# Computed volume per atom and formation energy for a set of crystals that contain silicon

Using VASP 6.6.1 at the PBE level, we calculated the volume per atom and formation energy of 16 crystals that contain silicon. The results are tabulated below. The calculations do not produce the mean atomic mass, which is determined by the formula of each crystal.

```
crystal	structure	volume per atom (Å³)	mean atomic mass (u)	formation energy (eV/atom)
Mg3VAl9Si5	P-62m	17.38	28.17	-0.009
Zr3Fe4Si4	Immm	14.42	55.40	-0.698
MgZnSi	P-6m2	17.83	39.26	0.019
ZrSi3O8	R3m	20.21	25.29	-2.863
V3Ag4Si6	I4/mmm	15.23	57.91	0.111
Hf2Si3GeN8	Pm	12.84	44.71	-0.972
Ti4Fe4Si7	I4/mmm	13.00	40.76	-0.684
SmNi3Si2	P6/mmm	14.33	63.77	-0.671
NiIrSi2	Pmm2	12.84	76.77	-0.496
Sc5Zr3Si8	C2	17.97	45.20	-0.867
LiPdSi2	Cmcm	16.20	42.38	-0.306
CoNi2RuSi8	P2/m	13.67	41.84	-0.380
HfSi5C6	R3	11.29	32.58	-0.174
VMn4Si2	P4_2nm	12.01	46.69	-0.246
ZrTiSi2O8	Pmm2	15.92	26.94	-2.898
HfSi4GeN8	I-4	10.93	33.97	-0.846
```

The largest volume per atom in the table belongs to ZrSi3O8, at 20.21 Å³, and the smallest to HfSi4GeN8, at 10.93 Å³. No clear trend links the mean atomic mass to the volume per atom across this set. For Hf2Si3GeN8, the mean atomic mass is 44.71 u and the volume per atom 12.84 Å³. For Sc5Zr3Si8, the figures are 45.20 u and 17.97 Å³, so a similar mean atomic mass comes with a clearly different volume per atom.